The following table contains calculated values of Fermi velocity and density of states near the Fermi level for 16 crystals of two elements. The calculations were carried out in FLEUR with WC. The structures were not relaxed in these calculations. They had already been relaxed with r2SCAN. No calculation is needed for the mean atomic mass, since it follows from the formula of each crystal.

| crystal | structure | mean Fermi velocity (×10⁵ m/s) | mean atomic mass (u) | DOS within 0.2 eV of the Fermi level (states/eV per atom) |
|---|---|---|---|---|
| SnP | rock salt | 13.390 | 74.84 | 0.34 |
| SiGe | NiAs type | 11.680 | 50.36 | 0.34 |
| GeSn | NiAs type | 9.628 | 95.67 | 0.54 |
| Hg2Pt | P4/mmm | 9.025 | 198.75 | 0.34 |
| YSe | rock salt | 8.161 | 83.94 | 0.52 |
| ZrP | rock salt | 7.790 | 61.10 | 0.47 |
| CoGe2 | fluorite | 6.093 | 68.06 | 0.45 |
| NbW | Cmme | 6.080 | 138.37 | 0.66 |
| ZrCu | P4/nmm | 4.832 | 77.39 | 0.60 |
| IrO2 | fluorite | 4.593 | 74.74 | 0.47 |
| PbSe | CsCl type | 4.555 | 143.09 | 0.51 |
| NbPt | Pmma | 4.062 | 143.99 | 0.85 |
| MnFe | CsCl type | 2.936 | 55.39 | 1.23 |
| TiSn | NiAs type | 2.897 | 83.29 | 0.64 |
| TiN | WC type | 2.725 | 30.94 | 0.68 |
| TiS | NiAs type | 2.720 | 39.96 | 0.64 |

When the crystals are compared in pairs, the one with the higher density of states near the Fermi level usually has the lower Fermi velocity. Not all crystals follow the trend, as GeSn and CoGe2 show. The density of states near the Fermi level is higher for GeSn (0.54 states/eV per atom versus 0.45 states/eV per atom), but the Fermi velocity of GeSn, 9.628 ×10⁵ m/s, is higher than that of CoGe2, 6.093 ×10⁵ m/s. A second case of this kind is given by NbPt and TiS. The density of states near the Fermi level is 0.85 states/eV per atom for NbPt and 0.64 states/eV per atom for TiS, so it is higher for NbPt. The Fermi velocity, however, is 4.062 ×10⁵ m/s for NbPt and 2.720 ×10⁵ m/s for TiS, which means that it is higher for NbPt.